**A comparison of minimum optical phonon frequency and elastic constant C13 across crystals of three elements**

Here we consider 10 crystals of three elements and report their minimum optical phonon frequency and elastic constant C13, which were calculated at the MACE-MPA-0 level with MACE.

```
crystal,min. optical phonon at Γ (cm⁻¹),C13 (GPa)
CoIrGe (P6_3/mmc),67.8,186.9
LuScS3 (R-3c),-184.3,39.4
SrZnS2 (R-3m),-44.4,41.0
MoTeO6 (P4/mmm),-223.8,28.4
Fe2Ni2Pt (R-3m),54.6,121.1
SnSb2O6 (P-31m),62.0,55.0
ZnPb2S3 (P-3m1),-133.8,48.2
MgGa6Pd (P4/mmm),38.5,56.2
CrMo3N4 (P-3m1),106.5,276.6
Ta3Nb3Sn2 (R32),60.8,119.2
```

Of all entries, CrMo3N4 shows the highest minimum optical phonon frequency and MoTeO6 the lowest. In most cases, a crystal with a higher minimum optical phonon frequency than another also has a higher elastic constant C13.

Not every pair follows this pattern. Although SnSb2O6 has a higher minimum optical phonon frequency than Fe2Ni2Pt, 62.0 cm⁻¹ versus 54.6 cm⁻¹, its elastic constant C13 of 55.0 GPa is lower than that of Fe2Ni2Pt, which is 121.1 GPa. If we separate the 3 crystals that contain sulfur from the rest, their mean minimum optical phonon frequency is −120.8 cm⁻¹, against 23.8 cm⁻¹ for the others. A negative entry in this table of phonon frequencies should be read as an imaginary frequency. Such a frequency indicates that the structure is not stable in this form.